# Table of Fermi velocity, density of states near the Fermi level and volume per atom for crystals that contain niobium

Below are calculated Fermi velocity, density of states near the Fermi level and volume per atom for 15 crystals that contain niobium. Method: WC, program: SIESTA.

```
crystal   structure  mean Fermi velocity (×10⁵ m/s)  DOS within 0.2 eV of the Fermi level (states/eV per atom)  volume per atom (Å³)
NbPt      CsCl type                            4.54                                                       1.49                 16.69
TaNb3         Fm-3m                            5.33                                                       1.47                 17.71
Nb3Ag    Cu3Au type                            3.77                                                       1.29                 17.46
NbRuCN        P-6m2                            3.80                                                       0.76                 12.01
NbTeF2       P4/mmm                            4.70                                                       0.56                 22.13
Nb2AlC         R-3m                            4.14                                                       0.54                 14.69
NbVCN         P-6m2                            4.51                                                       0.54                 11.55
NbSi           Cmmm                            7.04                                                       0.52                 15.59
TiNbN2       P4/mmm                            7.92                                                       0.46                 10.10
NbMoN2        P-3m1                            6.13                                                       0.39                 10.28
NbMoCN          R3m                            5.23                                                       0.39                 10.71
HfNbCN        P-6m2                            6.08                                                       0.38                 13.33
NbC       rock salt                            8.13                                                       0.36                 11.12
TaNbC2       P4/mmm                            8.72                                                       0.33                 11.07
NbH2       fluorite                            5.54                                                       0.32                  7.75
```

The highest density of states near the Fermi level belongs to NbPt (1.49 states/eV per atom), the lowest to NbH2 (0.32 states/eV per atom). Volume per atom and density of states near the Fermi level tend to move together here. The crystals with a larger volume per atom mostly show a higher density of states near the Fermi level. Compare NbC and TiNbN2: NbC has a volume per atom of 11.12 Å³ and TiNbN2 one of 10.10 Å³, so NbC has the larger volume per atom. Its density of states near the Fermi level is lower, though: 0.36 states/eV per atom for NbC, 0.46 states/eV per atom for TiNbN2.